Calculated densities of states near the Fermi level of crystals that contain cobalt

For 15 crystals that contain cobalt, the densities of states near the Fermi level were calculated with PBE using VASP. The results are collected in the following table. The crystal structures used in these calculations had previously been relaxed with PBEsol. The mean atomic mass requires no calculation of the crystal, as it is fixed by the chemical formula.

| crystal | structure | mean atomic mass (u) | DOS within 0.2 eV of the Fermi level (states/eV per atom) |
|---|---|---|---|
| CoNiRu | P2_1/m | 73 | 1.4 |
| Co2Ni2Pd | R-3m | 68 | 1.2 |
| CoAgSn | I4/mmm | 95 | 1.0 |
| CoCu2 | C2/m | 62 | 0.8 |
| CoNiCuMo | I-4m2 | 69 | 0.8 |
| HfCo2Si | P4/mmm | 81 | 0.7 |
| Fe2CoCu3Pt2 | Pmm2 | 94 | 0.7 |
| CoP | Pnma | 45 | 0.5 |
| ZrCo2Si2 | I4/mmm | 53 | 0.5 |
| LaCo2C2 | I4/mmm | 56 | 0.5 |
| CoRuSiGe | P2_1 | 65 | 0.4 |
| NbFeCoSi | F-43m | 59 | 0.3 |
| CoNiMoSi6 | Imm2 | 42 | 0.3 |
| CoNiSi2Ge2 | R-3m | 53 | 0.2 |
| CoNiSi4 | P4/mmm | 38 | 0.2 |

As a rule, the crystals whose mean atomic mass is higher are also those whose density of states near the Fermi level is higher. The tendency is not without exceptions. One departure from the trend concerns Fe2CoCu3Pt2 and Co2Ni2Pd. With a mean atomic mass of 94 u, Fe2CoCu3Pt2 lies above Co2Ni2Pd at 68 u, but its density of states near the Fermi level, 0.7 states/eV per atom, is lower than that of Co2Ni2Pd, 1.2 states/eV per atom. The tendency likewise fails for NbFeCoSi relative to CoP. With values of 59 u and 45 u, the mean atomic mass of NbFeCoSi is higher, whereas its density of states near the Fermi level (0.3 states/eV per atom) is lower than that of CoP (0.5 states/eV per atom). Dividing the table into the 7 crystals that contain silicon and the remainder gives mean densities of states near the Fermi level of 0.4 states/eV per atom and 0.9 states/eV per atom, respectively.